The table lists the basal-plane product of resistivity and mean free path and electron mean free path at 300 K of 11 crystals of space group P3m1 that contain nitrogen, calculated with r2SCAN in the unnamed code.

```
crystal	basal-plane product of resistivity and mean free path (×10⁻¹⁶ Ω m²)	electron mean free path at 300 K (nm)
TaVN	10.083	5.61
TiVCN	28.579	8.97
HfNbCN	42.557	15.06
TaMo2CN2	11.908	5.24
HfTaCN	33.117	10.27
ZrNbCN	35.369	12.84
TiMoN	11.390	5.89
Ta2NbCN2	9.777	6.67
ZrNbN	28.955	9.60
AlGa2AsN2	41.502	17.51
Ta2Nb2CN	12.164	6.31
```

- The electron mean free path at 300 K is longest for AlGa2AsN2 and shortest for TaMo2CN2, at 17.51 nm and 5.24 nm.
- A longer electron mean free path at 300 K tends to go with a larger basal-plane product of resistivity and mean free path.
- Exceptions exist. For Ta2NbCN2, the electron mean free path at 300 K is 6.67 nm and the basal-plane product of resistivity and mean free path 9.777 ×10⁻¹⁶ Ω m², for TaMo2CN2 they are 5.24 nm and 11.908 ×10⁻¹⁶ Ω m², so the electron mean free path at 300 K of Ta2NbCN2 is longer while its basal-plane product of resistivity and mean free path is smaller.
- The mean electron mean free path at 300 K is 6.82 nm among the 5 crystals that contain tantalum and 11.64 nm among the rest.

Such calculations leave open whether all of these crystals can be made. Several exist only on paper.